## Calculated mean nearest-neighbour distance, density and minimum optical phonon frequency of crystals of three elements

In the following table I have gathered the mean nearest-neighbour distance, density and minimum optical phonon frequency of 16 crystals of three elements, which were obtained from PBEsol calculations carried out in GPAW 26.7.0. The mean atomic mass is included for comparison, and it is obtained from the chemical formula rather than from the calculations.

```
crystal,structure,mean nearest-neighbour distance (Å),mean atomic mass (u),density (g/cm³),min. optical phonon at Γ (cm⁻¹)
Al3P2N,P3m1,2.134,26.2,2.570,87
Al4AsP3,P-43m,2.387,34.5,2.712,113
SrLiP,P6_3/mmc,2.744,41.8,3.202,93
AlInP2,P-4m2,2.421,50.9,3.721,97
MnCdS2,P-3m1,2.604,57.9,5.253,74
NaIrSi3,I4mm,2.510,59.9,5.954,145
Zn2SeS,R-3m,2.551,60.4,5.899,-48
ZrTaN2,P-3m1,2.234,75.0,10.986,147
TaVC,P3m1,2.082,81.3,11.043,185
Ge2SnSe3,P3m1,2.749,83.5,5.986,49
MgCd3Se4,P-43m,2.594,84.7,5.109,41
WSiGe,P4/nmm,2.601,94.9,11.111,125
TaNbC,P3m1,2.178,95.3,11.549,149
Cs5Br4Cl,I4/m,3.520,102.0,3.721,32
Hf3AlC,Pm-3m,2.399,114.9,10.966,132
SnPb3Te4,R3m,3.180,156.3,7.945,15
```

The mean nearest-neighbour distance and the minimum optical phonon frequency appear to be inversely linked, since a larger mean nearest-neighbour distance generally comes with a lower minimum optical phonon frequency in this set. An example that breaks the trend is NaIrSi3, whose mean nearest-neighbour distance of 2.510 Å is larger than the 2.134 Å of Al3P2N, but whose minimum optical phonon frequency of 145 cm⁻¹ is higher than the 87 cm⁻¹ of Al3P2N. Likewise, when SrLiP is compared with Zn2SeS, the mean nearest-neighbour distance is larger for SrLiP (2.744 Å rather than 2.551 Å), and yet its minimum optical phonon frequency is higher (93 cm⁻¹ rather than −48 cm⁻¹). Zn2SeS and WSiGe have nearly the same mean nearest-neighbour distance (2.551 Å and 2.601 Å), but their minimum optical phonon frequency differs clearly, being −48 cm⁻¹ for Zn2SeS and 125 cm⁻¹ for WSiGe. The negative numbers in the phonon table should be read as imaginary frequencies. Where they appear, the structure is not stable in the form we calculated.